**The density, effective electron mass, effective hole mass and band gap of crystals that contain tin**

The 15 crystals that contain tin in the table below are compared by their density, effective electron mass, effective hole mass and band gap. Every entry is a calculated value, obtained with r2SCAN as implemented in the unnamed plane-wave code. Not every crystal in this list is known to be obtainable, and calculations of this sort cannot decide the question. A few exist only on paper.

| crystal | structure | density (g/cm³) | electron mass (mₑ) | hole mass (mₑ) | band gap (eV) |
|---|---|---|---|---|---|
| Ti2Sn3O10 | Cmmm | 5.9 | 0.90 | 1.6 | 2.218 |
| ZnAg2SnS4 | Pmn2_1 | 4.8 | 0.15 | 0.4 | 0.816 |
| SnAs2H5CI3 | Amm2 | 3.3 | 0.46 | 0.8 | 1.006 |
| MgScGaSnN4 | Pm | 4.9 | 0.24 | 0.8 | 1.672 |
| Si14Ge4SnC | P1 | 3.4 | 0.28 | 0.2 | 0.530 |
| HfSiGeSnO8 | Cmm2 | 7.0 | 0.36 | 1.6 | 2.890 |
| CdSnO3 | R3c | 7.5 | 0.19 | 2.2 | 1.495 |
| BaSnS3 | P6_3/mmc | 4.5 | 0.68 | 0.6 | 0.836 |
| SiGe3Sn2N8 | Cm | 6.6 | 0.19 | 0.8 | 1.612 |
| Si2Ge3SnN8 | Pm | 4.8 | 0.31 | 1.4 | 2.703 |
| CdSi2SnO7 | C2 | 5.1 | 0.38 | 1.8 | 3.568 |
| Si7SnC8 | R3m | 3.9 | 0.44 | 0.6 | 0.689 |
| Zn2Cd3Sn3O8 | C2 | 6.6 | 0.91 | 0.9 | 0.974 |
| Ba2ZrSnO6 | P4/mmm | 6.7 | 0.33 | 1.4 | 3.014 |
| Si3SnO8 | P2/m | 5.2 | 0.45 | 1.3 | 3.948 |

The largest effective hole mass in the table belongs to CdSnO3 (2.2 mₑ), the smallest to Si14Ge4SnC (0.2 mₑ). Read row by row, the table suggests that the effective hole mass mostly follows the band gap upward. The tendency does not hold everywhere. For Si3SnO8, the band gap is 3.948 eV, above the 1.495 eV of CdSnO3, but the effective hole mass of Si3SnO8, 1.3 mₑ, is smaller than that of CdSnO3, 2.2 mₑ. Separating out the 7 crystals that contain oxygen gives an average effective hole mass of 1.5 mₑ for this group and 0.7 mₑ for all others.